Here the calculated band gap and ionisation energy are shown for 7 sheets that contain selenium. The values come from LDA calculations carried out in GPAW. The calculations start from structures that were relaxed earlier with r2SCAN+D3(BJ).

| crystal | form | band gap (eV) | ionisation energy (eV) |
|---|---|---|---|
| Bi2Se3 | 3 layers | 0.38 | 5.82 |
| GaSe | 4 layers | 1.06 | 5.43 |
| Bi2TeSe2 | turned 180°, Se over Se | 0.82 | 5.93 |
| W2SeS3 | single layer | 1.75 | 5.80 |
| Zr2HfSe6 | 2 layers | 0.40 | 5.80 |
| MoSe2 | 2 layers | 1.16 | 5.37 |
| HfSn2Se5S | 2 layers | 0.28 | 6.05 |

In this table, a higher ionisation energy mostly goes along with a smaller band gap. This does not hold for W2SeS3 and GaSe. Although W2SeS3 has the higher ionisation energy of the two (5.80 eV against 5.43 eV), its band gap is larger, at 1.75 eV against 1.06 eV.

Compare Bi2Se3 and W2SeS3: the ionisation energy is nearly equal (5.82 eV and 5.80 eV), yet the band gap differs clearly (0.38 eV and 1.75 eV). The highest ionisation energy in the table belongs to HfSn2Se5S (6.05 eV), and the lowest to MoSe2 (5.37 eV).